**Density and Fermi velocity for a set of crystals that contain titanium**

Calculations with rVV10 in the unnamed plane-wave code provided the density and Fermi velocity of the 7 crystals that contain titanium in the table. Unlike the other columns, the mean atomic mass was derived from the formula.

```json
[
  {"crystal": "TiCu", "structure": "NiAs type", "density (g/cm³)": 5.589, "mean atomic mass (u)": 56, "mean Fermi velocity (×10⁵ m/s)": 1.59},
  {"crystal": "TiNbN2", "structure": "P4/mmm", "density (g/cm³)": 6.682, "mean atomic mass (u)": 42, "mean Fermi velocity (×10⁵ m/s)": 7.37},
  {"crystal": "TiInP2", "structure": "P4/mmm", "density (g/cm³)": 4.867, "mean atomic mass (u)": 56, "mean Fermi velocity (×10⁵ m/s)": 4.66},
  {"crystal": "TiSe2", "structure": "P-3m1", "density (g/cm³)": 5.078, "mean atomic mass (u)": 69, "mean Fermi velocity (×10⁵ m/s)": 3.46},
  {"crystal": "TiTe2", "structure": "CdI2 type", "density (g/cm³)": 5.997, "mean atomic mass (u)": 101, "mean Fermi velocity (×10⁵ m/s)": 3.69},
  {"crystal": "TiSe2", "structure": "R-3m", "density (g/cm³)": 4.920, "mean atomic mass (u)": 69, "mean Fermi velocity (×10⁵ m/s)": 3.54},
  {"crystal": "TiGeSnC", "structure": "R3m", "density (g/cm³)": 5.175, "mean atomic mass (u)": 63, "mean Fermi velocity (×10⁵ m/s)": 4.38}
]
```

Within this table, the mean atomic mass cannot be inferred from the density. The two show no clear trend.